The following table brings together 8 films with (110) faces, with ionisation energy, band gap, mean nearest-neighbour distance and electron affinity for each, as calculated with PBE in the program CP2K.

```
crystal        crystal structure                     film  ionisation energy (eV)  band gap (eV)  mean nearest-neighbour distance (Å)  electron affinity (eV)
TiO2(110)               P4_2/mnm                    9.7 Å                   7.463            1.3                                 1.90                    6.14
BAs(110)             zinc blende                   15.2 Å                   5.125            0.4                                 2.07                    4.72
TaBiO4(110)             I4_1/amd                   10.5 Å                   7.496            3.0                                 1.93                    4.52
In2SbP(110)                    –    9 Å, P at the surface                   4.841            0.5                                 2.68                    4.38
SiO2(110)                 rutile                   15.0 Å                   8.028            3.7                                 1.75                    4.32
Ta2O5(110)                  Cmmm                   11.0 Å                   6.484            2.4                                 1.90                    4.10
Al5Ga2N7(110)                  –  11 Å, Ga at the surface                   5.955            2.4                                 1.88                    3.60
CsTlBrCl(110)               P4mm                    3.4 Å                   5.213            3.2                                 3.15                    2.01
```

As a rule, crystals with a higher ionisation energy here also have a larger band gap, though the pattern is not without exceptions. TiO2(110) and CsTlBrCl(110) go against the tendency: TiO2(110) has the higher ionisation energy of the two (7.463 eV against 5.213 eV), while its band gap is smaller (1.3 eV against 3.2 eV).